### Table of defect formation energy and maximum gap near the Fermi level for point defects in crystals that contain selenium

The table lists the calculated defect formation energy and maximum gap near the Fermi level of 8 point defects in crystals that contain selenium, obtained with PBEsol in Quantum ESPRESSO.

```
crystal	crystal structure	defect	defect formation energy (eV)	max. gap near the Fermi level (eV)
Zn3Cd3Se5S	P3m1	S-on-Se antisite (site 2 of 5), cell of 36 atoms	-0.278	0.6
AlAgSe2	I-42d	Se interstitial, cell of 33 atoms	1.571	0.9
Ga2Tl2Te3Se	Fmm2	Te vacancy (site 2 of 2), cell of 31 atoms	1.852	0.2
Zn2TeSe	R3m	Te vacancy, +0.5% biaxial strain in the (0001) plane, cell of 27 atoms	2.620	1.1
ZnHgSeS	P3m1	Zn vacancy (next to 3 S and 1 Se), cell of 31 atoms	2.896	0.2
SnSeS	–	Sn vacancy (next to 4 S and 2 Se), sheet, cell of 26 atoms	3.327	1.3
MgZn3CdSe5	Imm2	Se vacancy (site 2 of 5), cell of 29 atoms	3.424	1.3
Zn2SeS	P3m1	Zn vacancy (next to 3 S and 1 Se), +3% biaxial strain in the (0001) plane, cell of 35 atoms	3.606	1.6
```

A larger maximum gap near the Fermi level tends to go with a higher defect formation energy. The Se interstitial in AlAgSe2 departs from this: its maximum gap near the Fermi level is larger than that of the Zn vacancy in ZnHgSeS (0.9 eV against 0.2 eV), yet its defect formation energy is lower (1.571 eV against 2.896 eV).

Each defect is neutral, and its energy assumes that atoms are exchanged with the pure elements.